All values below come from PBE calculations in VASP and give the net spin moment per atom, density of states near the Fermi level and work function of 6 films that contain silicon.

<table>
<tr><th>crystal</th><th>crystal structure</th><th>film</th><th>net moment per atom (μB)</th><th>DOS within 0.2 eV of the Fermi level (states/eV per atom)</th><th>work function (eV)</th></tr>
<tr><td>CrCoSi2(100)</td><td>P2_1</td><td>13.7 Å</td><td>0.18</td><td>0.79</td><td>4.7</td></tr>
<tr><td>CrCo2Si(110)</td><td>Heusler</td><td>8.0 Å</td><td>0.65</td><td>0.99</td><td>4.7</td></tr>
<tr><td>MnIrSi(010)</td><td>Pnma</td><td>5.8 Å</td><td>1.25</td><td>0.68</td><td>4.7</td></tr>
<tr><td>TaMnSi4(100)</td><td>C2/m</td><td>3.9 Å</td><td>0.33</td><td>0.75</td><td>4.4</td></tr>
<tr><td>TiV3Co3Si2(110)</td><td>–</td><td>12 Å, Ti at the surface</td><td>0.08</td><td>0.43</td><td>4.1</td></tr>
<tr><td>CaMnSi(100)</td><td>P4/nmm</td><td>7.9 Å</td><td>0.71</td><td>0.58</td><td>3.3</td></tr>
</table>

As a rule, where the density of states near the Fermi level is higher, the work function is larger too. Compare TaMnSi4(100) with MnIrSi(010): the density of states near the Fermi level of TaMnSi4(100) is higher at 0.75 states/eV per atom (against 0.68 states/eV per atom), but its work function of 4.4 eV is smaller than the 4.7 eV of MnIrSi(010).